**Comparing crystals with the rutile structure by lattice parameter c, density and mean nearest-neighbour distance**

The table below lists the lattice parameter c, density and mean nearest-neighbour distance of 7 crystals with the rutile structure. All values were calculated with PET-MAD-S 1.6 in UPET 0.3.1.

<table>
<tr><th>crystal</th><th>c (Å)</th><th>density (g/cm³)</th><th>mean nearest-neighbour distance (Å)</th></tr>
<tr><td>CdCl2</td><td>3.9139</td><td>3.98</td><td>2.61</td></tr>
<tr><td>Zr2N</td><td>3.3044</td><td>6.73</td><td>2.26</td></tr>
<tr><td>CaH2</td><td>3.6718</td><td>1.48</td><td>2.24</td></tr>
<tr><td>Hf2N</td><td>3.2317</td><td>13.45</td><td>2.21</td></tr>
<tr><td>Ti2N</td><td>3.0271</td><td>4.94</td><td>2.07</td></tr>
<tr><td>IrO2</td><td>3.1730</td><td>11.66</td><td>1.96</td></tr>
<tr><td>RhO2</td><td>3.0797</td><td>7.19</td><td>1.95</td></tr>
</table>

The two ends of the lattice parameter c column are CdCl2, whose value of 3.9139 Å is the largest, and Ti2N, whose value of 3.0271 Å is the smallest. As a general tendency, the lattice parameter c and the mean nearest-neighbour distance rise together: crystals whose lattice parameter c is larger usually have a larger mean nearest-neighbour distance.

One exception is CaH2 compared with Zr2N: its lattice parameter c is larger, 3.6718 Å against 3.3044 Å, but its mean nearest-neighbour distance of 2.24 Å is smaller than the 2.26 Å of Zr2N. The series Ti2N 3.0271 Å, Zr2N 3.3044 Å, Hf2N 3.2317 Å differs only in one element, taken further down the same group each time. Along it, the lattice parameter c does not change in one direction throughout.